Here we look at 17 crystals that contain zinc. The table shows their band gaps. We calculated these values with PBEsol, using FLEUR. The crystal structures were relaxed before these calculations. This was done with another method, HSE06. Note the mean atomic mass in the table. It depends only on the formula and is not a calculation result.

| crystal | band gap (eV) | mean atomic mass (u) |
|---|---|---|
| MgZnSi2Sb2As2 (C2) | 0.41 | 67.40 |
| MgZn2P2 (P-3m1) | 0.42 | 43.40 |
| ZnS (zinc blende) | 1.93 | 48.72 |
| Sc2ZnO4 (R3m) | 2.76 | 31.33 |
| Zn2SeO (P-4m2) | 0.27 | 56.43 |
| ZrZnO3 (I4/mcm) | 0.66 | 40.92 |
| ZnHgPbSe3 (P3m1) | 0.53 | 118.35 |
| ZnSnP2 (I-42d) | 0.77 | 61.51 |
| ZnGa2CdCu2S6 (P1) | 0.35 | 53.06 |
| ZnGeO3 (R-3) | 2.49 | 37.20 |
| SrZnO2 (Cmcm) | 2.06 | 46.25 |
| ZnAl2SiAs4 (I-42m) | 1.24 | 55.89 |
| Mg5ZnO6 (P-6m2) | 2.62 | 23.57 |
| ZnS (rock salt) | 0.00 | 48.72 |
| ZnSiSbAs (I2_12_12_1) | 0.31 | 72.54 |
| ZnGa2O4 (spinel) | 2.54 | 38.40 |
| Zn2InCuS4 (I-42m) | 0.72 | 54.67 |

There is a tendency in the table. Crystals with a higher mean atomic mass generally show a smaller band gap. It holds for most crystals, but not necessarily for all. Not every crystal follows this trend. Compare ZnHgPbSe3 with ZnS (rock salt). ZnHgPbSe3 has the higher mean atomic mass of the two, 118.35 u against 48.72 u. Yet its band gap is larger, 0.53 eV against 0.00 eV.

A measured band gap is usually larger than one calculated with PBEsol.